For each of 8 crystals of space group C2/c, the table gives the band gap and volume per atom as calculated with LDA in VASP.

```
crystal	band gap (eV)	volume per atom (Å³)
Cr2F5	0.15	11.7
W2F5	0.00	12.7
AgS	0.00	18.1
CaZnSi2O6	4.24	10.7
AgSe	0.00	20.1
Li2TaNbO6	3.64	11.4
CoRu2	0.00	12.0
Hf3SnO8	3.85	10.7
```

Where the band gap is larger, the volume per atom is mostly smaller. Crystals that contain oxygen (3 of them) average 3.91 eV in band gap, while the others average 0.03 eV. As a rule, LDA underestimates volumes slightly, and the densities come out slightly too high.